## Table of Fermi velocity and mean nearest-neighbour distance for crystals that contain zirconium

Each of the 7 crystals that contain zirconium in this table has its Fermi velocity and mean nearest-neighbour distance given, calculated with LDA in SIESTA.

\begin{tabular}{lrr}
\hline
crystal & mean Fermi velocity (×10⁵ m/s) & mean nearest-neighbour distance (Å) \\
\hline
ZrCu (WC type) & 3.7 & 2.78 \\
ZrIr3 (Cu3Au type) & 5.4 & 2.76 \\
ZrCl (R-3m) & 2.2 & 2.59 \\
ZrNi (Cmcm) & 3.2 & 2.59 \\
ZrF2 (I4/mmm) & 2.9 & 2.28 \\
ZrTaCN (R3m) & 7.7 & 2.21 \\
ZrTiN2 (R3m) & 4.4 & 2.00 \\
\hline
\end{tabular}

Between the Fermi velocity and the mean nearest-neighbour distance there is no clear pattern here. The mean nearest-neighbour distance ranges from 2.00 Å for ZrTiN2 up to 2.78 Å for ZrCu.